This table covers densities for 8 crystals of space group P-1. The numbers come from calculations. They were run in VASP with PBE. The atomic mass values are not results of the calculations. They follow from the composition in the formula.

\begin{tabular}{lrr}
\hline
crystal & density (g/cm³) & mean atomic mass (u) \\
\hline
Ir & 20.74 & 192 \\
I & 3.56 & 127 \\
Hg3H2 & 7.67 & 121 \\
Cd & 8.06 & 112 \\
TaPbO4 & 9.15 & 75 \\
Sr4SnN4 & 4.89 & 58 \\
Sr2AlO & 3.47 & 55 \\
AlN & 1.91 & 20 \\
\hline
\end{tabular}

The top value of the density belongs to Ir: 20.74 g/cm³. The bottom value belongs to AlN: 1.91 g/cm³. The mean atomic mass and the density tend to rise together. A higher mean atomic mass usually comes with a higher density. Some crystals may not follow.

I and TaPbO4 break this trend. I has the higher mean atomic mass of the two, 127 u against 75 u. Yet its density is lower: 3.56 g/cm³ against 9.15 g/cm³. I has the heavier atoms. Yet it is the less dense of the two. The reason is volume. Each atom of I takes up 59.19 Å³, against 13.67 Å³ for TaPbO4. Density is mean atomic mass over volume per atom. The extra volume more than makes up for the extra mass.